The following table gathers the substitution energy and change in volume per atom of 13 indium-doped crystals that contain tin. All values come from calculations with PBEsol, carried out in VASP.

```
crystal,crystal structure,defect,substitution energy (eV),change in volume (%)
Si3Ge3SnC,Pmm2,"In-doped, cell of 32 atoms",-0.20,-1.131
HfSn3O8,P2/m,"In-doped, cell of 24 atoms",2.31,1.495
Si2GeSnO8,Cmmm,"In-doped, cell of 48 atoms",2.69,2.603
Nb3Sn,Pm-3n,"In-doped, cell of 32 atoms",0.90,0.035
BaSrTiSnO6,I-4,"In-doped, cell of 40 atoms",7.04,2.583
SnGeSiC,R3m,"In-doped, cell of 28 atoms",1.62,1.934
Si2Ge3Sn,Cm,"In-doped, cell of 24 atoms",0.34,-0.421
CdSnSe2,P4/mmm,"In-doped, cell of 32 atoms",-0.05,0.652
K2Sn2O3,I2_13,"In-doped, cell of 28 atoms",0.99,-0.301
HfSi2SnO8,I-4m2,"In-doped, cell of 36 atoms",7.71,3.977
Si3GeSnC3,P3m1,"In-doped, cell of 32 atoms",0.12,0.343
Si4Ge3Sn,P3m1,"In-doped, cell of 32 atoms",0.30,-0.239
NaSn5,P-42_1m,"In-doped, cell of 24 atoms",0.80,0.231
```

Of the crystals in the table, In-doped HfSi2SnO8 has the highest substitution energy, 7.71 eV, and In-doped Si3Ge3SnC the lowest, −0.20 eV. The table suggests that the change in volume per atom generally follows the substitution energy: crystals whose substitution energy is higher mostly have a change in volume per atom that is larger too.

In-doped K2Sn2O3 is one case that doesn't fit. Its substitution energy of 0.99 eV is higher than the −0.05 eV of In-doped CdSnSe2. Its change in volume per atom of −0.301 % is smaller than the 0.652 % of In-doped CdSnSe2. Among the crystals, 5 contain oxygen. Their substitution energy averages 4.15 eV, and that of the others averages 0.48 eV. All defects are taken to be neutral, and their energies are given for atoms exchanged with the pure elements.